# Comparison of films with (100) faces by mean nearest-neighbour distance and surface energy

The table lists the mean nearest-neighbour distance and surface energy of 14 films with (100) faces, calculated with MACE-MPA-0 in MACE 0.3.16.

```
crystal          crystal structure    film  mean nearest-neighbour distance (Å)  surface energy (J/m²)
Ga3Co(100)                P4_2/mnm  12.5 Å                                 2.39                  1.390
InPt2As(100)                Pmn2_1   7.4 Å                                 2.54                  0.902
Ni2SiGe(100)                  P2_1   4.7 Å                                 2.38                  0.793
HfO2(100)                   Pca2_1   5.2 Å                                 2.01                  0.936
ZnP2(100)                   Pna2_1   4.6 Å                                 2.25                  0.573
Ni2Rh3(100)                   C2/m  11.3 Å                                 2.56                  2.128
Y2ScInN4(100)                I-4m2   4.8 Å                                 2.23                  0.802
SnSiO4(100)                 Pmn2_1   4.4 Å                                 1.74                  1.267
LaCuSeO(100)                P4/nmm   8.1 Å                                 2.37                  0.712
MoGe2(100)                    Pnma  12.6 Å                                 2.62                  1.510
Al6Cu(100)                    C2/m  16.8 Å                                 2.68                  0.811
Al2GaAs3(100)                 Imm2   6.0 Å                                 2.45                  0.630
AlIn2Cu3O6(100)               C2/m  21.1 Å                                 1.91                  1.585
HfVNiSi2(100)                I-4m2   5.6 Å                                 2.41                  2.050
```

The smallest mean nearest-neighbour distance, 1.74 Å, belongs to SnSiO4(100), and the largest, 2.68 Å, to Al6Cu(100). Between the surface energy and the mean nearest-neighbour distance of these crystals there is no clear connection. The surface energy is 0.802 J/m² for Y2ScInN4(100) and 0.811 J/m² for Al6Cu(100), nearly equal, whereas the mean nearest-neighbour distance is clearly different at 2.23 Å and 2.68 Å respectively.